The density and net spin moment per atom of crystals that contain strontium

This table brings together 10 crystals that contain strontium and reports their density and net spin moment per atom, which we compute with PBE in VASP. The formula alone determines the mean atomic mass, so this column is not a calculated result.

```json
[
  {"crystal": "SrFe4PbO6 (Cmmm)", "mean atomic mass (u)": 51, "density (g/cm³)": 6.0, "net moment per atom (μB)": 1.0},
  {"crystal": "Sr2MnFeO6 (Fm-3m)", "mean atomic mass (u)": 38, "density (g/cm³)": 5.5, "net moment per atom (μB)": 0.7},
  {"crystal": "BaSr3Mn4O12 (P-6m2)", "mean atomic mass (u)": 41, "density (g/cm³)": 5.5, "net moment per atom (μB)": 0.6},
  {"crystal": "SrGdCu10 (P6/mmm)", "mean atomic mass (u)": 73, "density (g/cm³)": 7.7, "net moment per atom (μB)": 0.6},
  {"crystal": "SrCaCo2O4 (P4/mmm)", "mean atomic mass (u)": 39, "density (g/cm³)": 5.1, "net moment per atom (μB)": 0.5},
  {"crystal": "Sr2NbFeO6 (P4/mmm)", "mean atomic mass (u)": 42, "density (g/cm³)": 5.5, "net moment per atom (μB)": 0.4},
  {"crystal": "Sr2LaRuO6 (R-3)", "mean atomic mass (u)": 51, "density (g/cm³)": 5.6, "net moment per atom (μB)": 0.3},
  {"crystal": "Sr2NiWO6 (I4/m)", "mean atomic mass (u)": 51, "density (g/cm³)": 6.8, "net moment per atom (μB)": 0.2},
  {"crystal": "Sr2VSbO6 (P4/mmm)", "mean atomic mass (u)": 44, "density (g/cm³)": 5.7, "net moment per atom (μB)": 0.2},
  {"crystal": "Sr4V3O10 (I4/mmm)", "mean atomic mass (u)": 39, "density (g/cm³)": 5.3, "net moment per atom (μB)": 0.0}
]
```

At the top of the range in density stands SrGdCu10 with 7.7 g/cm³. At the bottom stands SrCaCo2O4 with 5.1 g/cm³. As a rule, the crystals with the higher mean atomic mass also show the higher density. One exception involves SrCaCo2O4 and Sr2MnFeO6. Although SrCaCo2O4 has the higher mean atomic mass, with 39 u against 38 u, its density of 5.1 g/cm³ is lower than that of Sr2MnFeO6, 5.5 g/cm³. The volume per atom explains why SrCaCo2O4 is less dense than Sr2MnFeO6 although its atoms are heavier: 12.53 Å³ for SrCaCo2O4, against 11.50 Å³ for Sr2MnFeO6.